A survey of Fermi velocity, density of states near the Fermi level and net spin moment per atom in crystals of three elements

What follows is a table of 6 crystals of three elements, each given with its Fermi velocity, density of states near the Fermi level and net spin moment per atom. None of these figures was measured: they come from calculations with LDA, carried out in CP2K 2026.2.

| crystal | mean Fermi velocity (×10⁵ m/s) | DOS within 0.2 eV of the Fermi level (states/eV per atom) | net moment per atom (μB) |
|---|---|---|---|
| Cr2TeSe (P4mm) | 2.2 | 0.83 | 0.164 |
| Mn2AsN (P-6m2) | 2.5 | 0.73 | 0.567 |
| Mn2BiAs (P-6m2) | 3.9 | 0.57 | 1.522 |
| Al2CoNi (P4/mmm) | 3.9 | 0.54 | 0.000 |
| TiCo2Sn (Heusler) | 2.6 | 0.45 | 0.471 |
| Co2NCl (P3m1) | 1.1 | 1.17 | 0.000 |

The highest density of states near the Fermi level in the table belongs to Co2NCl (1.17 states/eV per atom), the lowest to TiCo2Sn (0.45 states/eV per atom). Crystals with a higher density of states near the Fermi level tend, on the whole, to have a lower Fermi velocity. The tendency does not hold everywhere. For Mn2BiAs, the density of states near the Fermi level is 0.57 states/eV per atom, above the 0.45 states/eV per atom of TiCo2Sn, but the Fermi velocity of Mn2BiAs, 3.9 ×10⁵ m/s, is higher than that of TiCo2Sn, 2.6 ×10⁵ m/s.